This table covers 13 films with (100) faces. For each one it gives the electron affinity, minimum direct gap and ionisation energy. We calculated these with PBE, using SIESTA. The relaxation of the structures was done beforehand, with LDA.

\begin{tabular}{lrrrrr}
\hline
crystal & crystal structure & film & electron affinity (eV) & minimum direct gap (eV) & ionisation energy (eV) \\
\hline
K2NiAs2(100) & Cmcm & 6.4 Å & 0.7 & 0.51 & 1.24 \\
LiAgS(100) & Cmcm & 4.5 Å & 3.0 & 2.54 & 5.41 \\
CsPbBr3(100) & I4/mcm & 15.9 Å & 3.3 & 2.11 & 5.42 \\
SnPb4Se5(100) & I4/mmm & 8.5 Å & 3.5 & 0.86 & 4.32 \\
Mg3Zn2O5(100) & C2/m & 17.1 Å & 3.6 & 0.16 & 3.80 \\
In5SbAs2P2(100) & I-4m2 & 8.6 Å & 3.7 & 0.91 & 4.59 \\
Sc2InN3(100) & C2/m & 9.5 Å & 3.7 & 0.18 & 3.88 \\
Ti2Ni2SiGe(100) & Pmn2\_1 & 3.6 Å & 4.1 & 0.18 & 4.23 \\
HfTiO4(100) & P-42\_1m & 9.3 Å & 4.3 & 3.04 & 7.32 \\
ZrTiO4(100) & P2\_1 & 14.5 Å & 4.5 & 2.50 & 7.00 \\
Ga2O3(100) & C2/m & 11.8 Å & 4.5 & 2.38 & 6.91 \\
B3SbAs2(100) & Imm2 & 6.9 Å & 4.6 & 0.68 & 5.08 \\
SiPbO4(100) & Pmn2\_1 & 6.0 Å & 7.0 & 0.41 & 7.38 \\
\hline
\end{tabular}

Of all the crystals, SiPbO4(100) has the highest ionisation energy (7.38 eV). K2NiAs2(100) has the lowest ionisation energy (1.24 eV). In most cases, a larger minimum direct gap goes with a higher ionisation energy. There may be exceptions.

LiAgS(100) and SiPbO4(100) go against this trend. The minimum direct gap of LiAgS(100) is larger (2.54 eV against 0.41 eV). But its ionisation energy is lower (5.41 eV against 7.38 eV). K2NiAs2(100) and Ti2Ni2SiGe(100) do not follow the trend either. The ionisation energy of K2NiAs2(100) (1.24 eV) is lower than the ionisation energy of Ti2Ni2SiGe(100) (4.23 eV). This is even though the minimum direct gap of K2NiAs2(100) (0.51 eV) is larger than that of Ti2Ni2SiGe(100) (0.18 eV). The mean ionisation energy is 6.48 eV for the 5 crystals that contain oxygen. It is 4.27 eV for the other crystals.